# Films with (0001) faces compared by surface energy and mean nearest-neighbour distance

The following table gives surface energy and mean nearest-neighbour distance for each of 12 films with (0001) faces, as calculated at the PBEsol level in VASP 6.6.1.

<table>
<tr><th>crystal</th><th>crystal structure</th><th>film</th><th>surface energy (J/m²)</th><th>mean nearest-neighbour distance (Å)</th></tr>
<tr><td>Ni(0001)</td><td>hcp</td><td>6.0 Å</td><td>2.211</td><td>2.432</td></tr>
<tr><td>Cu(0001)</td><td>hcp</td><td>12.5 Å</td><td>1.618</td><td>2.514</td></tr>
<tr><td>GaInO3(0001)</td><td>R-3</td><td>14.1 Å</td><td>1.198</td><td>1.988</td></tr>
<tr><td>ZnAg3(0001)</td><td>P6_3/mmc</td><td>4.6 Å</td><td>0.930</td><td>2.763</td></tr>
<tr><td>SnO2(0001)</td><td>P3_221</td><td>6.3 Å</td><td>0.851</td><td>1.979</td></tr>
<tr><td>Nd2O3(0001)</td><td>P-3m1</td><td>6.0 Å</td><td>0.795</td><td>2.330</td></tr>
<tr><td>Sc2O3(0001)</td><td>P-3m1</td><td>5.6 Å</td><td>0.614</td><td>2.114</td></tr>
<tr><td>WPb2(0001)</td><td>P6_222</td><td>5.0 Å</td><td>0.554</td><td>2.794</td></tr>
<tr><td>Cd(0001)</td><td>hcp</td><td>10.6 Å</td><td>0.360</td><td>3.012</td></tr>
<tr><td>Bi(0001)</td><td>R-3m</td><td>11.6 Å</td><td>0.290</td><td>3.067</td></tr>
<tr><td>Na3Bi(0001)</td><td>P6_3/mmc</td><td>14.4 Å</td><td>0.267</td><td>3.150</td></tr>
<tr><td>AlInTe3(0001)</td><td>R-3</td><td>13.0 Å</td><td>0.106</td><td>2.816</td></tr>
</table>

There is a general tendency for the surface energy to be lower in crystals whose mean nearest-neighbour distance is larger. Not every pair follows the rule. For Ni(0001) the mean nearest-neighbour distance is 2.432 Å and for SnO2(0001) it is 1.979 Å, yet the surface energy of Ni(0001) (2.211 J/m²) is higher than that of SnO2(0001) (0.851 J/m²). At the upper end of the mean nearest-neighbour distance column stands Na3Bi(0001) with 3.150 Å. At the lower end stands SnO2(0001) with 1.979 Å.